Table of density of states near the Fermi level, elastic constant C44 and Fermi velocity for crystals with the antifluorite structure

Calculated values of density of states near the Fermi level, elastic constant C44 and Fermi velocity are given for 12 crystals with the antifluorite structure. All calculations were carried out in GPAW at the r2SCAN level.

```
crystal  DOS within 0.2 eV of the Fermi level (states/eV per atom)  C44 (GPa)  mean Fermi velocity (×10⁵ m/s)
Zn2Ge                                                        0.178      28.51                          10.510
Cd2Ge                                                        0.207      16.19                           9.688
Ga2Au                                                        0.293      26.72                          11.618
Mg2Pd                                                        0.309      16.79                          10.522
Rh2P                                                         0.312      45.12                           8.781
Ga2Pt                                                        0.351      30.51                          11.450
Cu2Ge                                                        0.368      32.34                          10.775
Al2Pt                                                        0.373      49.20                          10.463
Al2Ru                                                        0.398      43.43                           7.927
Al2Ir                                                        0.404      48.07                           8.824
Rh2Bi                                                        0.477      36.59                           6.300
Al2Co                                                        0.612      52.05                           5.800
```

Crystals with a higher elastic constant C44 tend to have a higher density of states near the Fermi level as well. One deviation is found for Al2Pt and Rh2Bi. The elastic constant C44 is 49.20 GPa for Al2Pt and 36.59 GPa for Rh2Bi, while the density of states near the Fermi level is 0.373 states/eV per atom and 0.477 states/eV per atom, so the density of states near the Fermi level of Al2Pt is lower despite its higher elastic constant C44.